## Computed mean nearest-neighbour distance, density and formation energy across crystals of two elements

This table gathers calculated values of mean nearest-neighbour distance, density and formation energy for 11 crystals of two elements. The calculations used MACE-MPA-0 and were run in MACE 0.3.16. The mean atomic mass comes from the formula alone and needs no calculation.

| crystal | mean nearest-neighbour distance (Å) | density (g/cm³) | formation energy (eV/atom) | mean atomic mass (u) |
|---|---|---|---|---|
| Li9Sn4 (P6_3/mmc) | 2.8001 | 3.6 | -0.376 | 41.3 |
| NbNi4 (I4/m) | 2.5238 | 8.9 | -0.217 | 65.5 |
| Al3Ir (Pmm2) | 2.6322 | 7.9 | -0.465 | 68.3 |
| Ge13Sn3 (Cm) | 2.5130 | 5.3 | 0.027 | 81.3 |
| RhGe (P2_13) | 2.4173 | 9.7 | -0.525 | 87.8 |
| Si2Pb (P3m1) | 2.5003 | 5.4 | 0.354 | 87.8 |
| RuMo2 (I4/mmm) | 2.7231 | 10.7 | 0.112 | 97.7 |
| Fe5Pt3 (Im-3m) | 2.6174 | 13.0 | -0.098 | 108.1 |
| La3Mg (Cu3Au type) | 3.6367 | 5.4 | -0.024 | 110.3 |
| IrRu7 (P-6m2) | 2.6577 | 13.4 | -0.008 | 112.5 |
| ZrHf3 (Pmm2) | 3.1389 | 11.5 | 0.003 | 156.7 |

IrRu7 shows the highest density in the table, at 13.4 g/cm³, while Li9Sn4 shows the lowest, at 3.6 g/cm³. Crystals with a higher density tend to have a higher mean atomic mass as well.

Compare RhGe and La3Mg: the density is higher for RhGe (9.7 g/cm³ against 5.4 g/cm³), while the mean atomic mass of RhGe is lower (87.8 u against 110.3 u). Density is mean atomic mass over volume per atom, so the larger volume per atom of La3Mg (34.0 Å³ against 15.0 Å³ for RhGe) makes it the less dense crystal despite its heavier atoms. Another counterexample comes from NbNi4 and Si2Pb. Although NbNi4 shows the higher density of the two, at 8.9 g/cm³ against 5.4 g/cm³, its mean atomic mass is lower, with 65.5 u for NbNi4 and 87.8 u for Si2Pb. The lower density of Si2Pb compared with NbNi4 follows from its volume per atom of 26.9 Å³ against 12.2 Å³, which outweighs its heavier atoms.